You'll find 12 crystals of four elements listed below together with their density of states at the Fermi level and maximum atomic spin moment, each calculated with PBE using GPAW.

| crystal | structure | DOS at the Fermi level (states/eV per atom) | max. spin moment of an atom (μB) |
|---|---|---|---|
| GaInCo2Cu2 | P-6m2 | 0.6 | 1.105 |
| InTlCo2Cu2 | P-6m2 | 0.6 | 1.284 |
| MgCoGe2N4 | Cm | 0.6 | 1.813 |
| AlInFe2Cu2 | P-6m2 | 1.0 | 2.360 |
| ZnFeCoSi | F-43m | 1.2 | 2.445 |
| Zn2FeRu3Pb2 | I4mm | 0.9 | 2.532 |
| GaFe2Cu2Ag3 | Pmmm | 1.1 | 2.600 |
| InFeAgPd | F-43m | 0.6 | 2.955 |
| Mn6AlAuC2 | P4/mmm | 0.7 | 3.102 |
| MnNiPdPt | Pmmm | 0.8 | 3.550 |
| BaMnPbSb | Imm2 | 0.7 | 3.673 |
| MnInAgPd | F-43m | 0.5 | 3.822 |

There is no obvious link between the density of states at the Fermi level and the maximum atomic spin moment here. Of all the crystals here, ZnFeCoSi has the highest density of states at the Fermi level (1.2 states/eV per atom) and MnInAgPd the lowest (0.5 states/eV per atom). If you take the 5 crystals that contain iron, their mean density of states at the Fermi level comes to 1.0 states/eV per atom, against 0.6 states/eV per atom for the remainder.